Screening of films with (110) faces that contain oxygen by mean nearest-neighbour distance and surface energy

This table brings together the mean nearest-neighbour distance and surface energy of 11 films with (110) faces that contain oxygen. The numbers come from calculations with PET-OMat-S in UPET 0.3.1.

```json
[
  {"crystal": "CaCrO4(110)", "crystal structure": "I4_1/amd", "film": "5.2 Å", "mean nearest-neighbour distance (Å)": 1.7679, "surface energy (J/m²)": 0.40},
  {"crystal": "BiVO4(110)", "crystal structure": "I4_1/amd", "film": "10.5 Å", "mean nearest-neighbour distance (Å)": 1.8354, "surface energy (J/m²)": 0.47},
  {"crystal": "ZrTi2N2O(110)", "crystal structure": "I4mm", "film": "8.7 Å", "mean nearest-neighbour distance (Å)": 2.1082, "surface energy (J/m²)": 0.93},
  {"crystal": "ThSiO4(110)", "crystal structure": "I4_1/amd", "film": "12.6 Å", "mean nearest-neighbour distance (Å)": 1.7706, "surface energy (J/m²)": 1.04},
  {"crystal": "SiGeO4(110)", "crystal structure": "C222_1", "film": "10.2 Å", "mean nearest-neighbour distance (Å)": 1.6675, "surface energy (J/m²)": 1.07},
  {"crystal": "HfSnO4(110)", "crystal structure": "I4_1md", "film": "4.8 Å", "mean nearest-neighbour distance (Å)": 1.9873, "surface energy (J/m²)": 1.15},
  {"crystal": "HfSiO4(110)", "crystal structure": "I4_1/amd", "film": "6.9 Å", "mean nearest-neighbour distance (Å)": 1.7303, "surface energy (J/m²)": 1.22},
  {"crystal": "Ge2N2O(110)", "crystal structure": "Cmc2_1", "film": "14.8 Å", "mean nearest-neighbour distance (Å)": 1.7953, "surface energy (J/m²)": 1.31},
  {"crystal": "MnO(110)", "crystal structure": "rock salt", "film": "7.9 Å", "mean nearest-neighbour distance (Å)": 2.1643, "surface energy (J/m²)": 1.39},
  {"crystal": "SiO2(110)", "crystal structure": "C222_1", "film": "8.8 Å", "mean nearest-neighbour distance (Å)": 1.6018, "surface energy (J/m²)": 1.52},
  {"crystal": "VCrO4(110)", "crystal structure": "Cmcm", "film": "13.9 Å", "mean nearest-neighbour distance (Å)": 1.7743, "surface energy (J/m²)": 1.64}
]
```

There is no clear link between the surface energy and the mean nearest-neighbour distance in these results. The surface energy spans from 0.40 J/m² for CaCrO4(110) up to 1.64 J/m² for VCrO4(110).